Below you will find transverse speed of sound and shear modulus of 12 crystals that contain vanadium. The numbers come from PBE calculations run in CP2K.

| crystal | transverse speed of sound (km/s) | shear modulus (GPa) |
|---|---|---|
| BaVO3 (cubic perovskite) | 4.06 | 103 |
| VGaC2 (R3m) | 3.62 | 64 |
| VMn (CsCl type) | 3.97 | 116 |
| VRu (CsCl type) | 2.96 | 81 |
| TaVSi2 (Pmmm) | 3.17 | 83 |
| TaV2 (cubic Laves) | 2.05 | 44 |
| HfVSi2 (Pmmm) | 2.73 | 58 |
| TiVSi2 (Pmmm) | 3.48 | 57 |
| TaVC2 (P4/mmm) | 4.57 | 214 |
| VWSi2 (Pmmm) | 3.15 | 87 |
| TiVGe2 (Pmm2) | 2.88 | 54 |
| BiVO4 (P2/m) | 2.72 | 50 |

In most cases a higher shear modulus goes along with a higher transverse speed of sound. VRu goes against this: its shear modulus is higher than that of TiVSi2 (81 GPa against 57 GPa), yet its transverse speed of sound is lower (2.96 km/s against 3.48 km/s). For shear modulus, the range runs from 44 GPa for TaV2 up to 214 GPa for TaVC2.